The elastic constant C13, shear modulus and transverse speed of sound of crystals that contain barium

The table below lists the elastic constant C13, shear modulus and transverse speed of sound of 12 crystals that contain barium, all of which were calculated with PBE in Quantum ESPRESSO 7.5.

```
crystal,structure,C13 (GPa),shear modulus (GPa),transverse speed of sound (km/s)
BaMg2Bi2,P-3m1,18.19,21,1.894
BaMg2Sb2,P-3m1,19.52,24,2.366
BaSrTeO,P4/mmm,13.52,25,2.274
BaSrF4,P4/mmm,38.69,27,2.449
BaSrSeO,P4/mmm,18.80,31,2.522
BaSrSO,P4/mmm,22.69,34,2.767
BaTiO3,R3m,22.41,37,2.534
Ba2TiPbO6,P4mm,63.39,65,3.053
Ba2ZrPbO6,P4/mmm,70.21,75,3.261
Ba2AlSbO6,P4/mmm,87.14,96,3.851
Ba2NbAlO6,P4/mmm,100.05,100,4.030
Ba2TaAlO6,P4/mmm,99.88,104,3.784
```

There is a general tendency for the shear modulus to be higher where the transverse speed of sound is higher, even if not every crystal follows it. Against this trend, BaMg2Sb2 combines a higher transverse speed of sound than BaSrTeO (2.366 km/s versus 2.274 km/s) with a shear modulus that is lower (24 GPa versus 25 GPa). On average, the transverse speed of sound is 3.888 km/s among the 3 crystals that contain aluminium, compared with 2.569 km/s among the rest of the table. Among these crystals, Ba2NbAlO6 has the highest transverse speed of sound, at 4.030 km/s, while BaMg2Bi2 has the lowest, at 1.894 km/s. Along BaSrSO 2.767 km/s, BaSrSeO 2.522 km/s, BaSrTeO 2.274 km/s, where only one element is replaced by the next one down its group, each step brings a drop in the transverse speed of sound.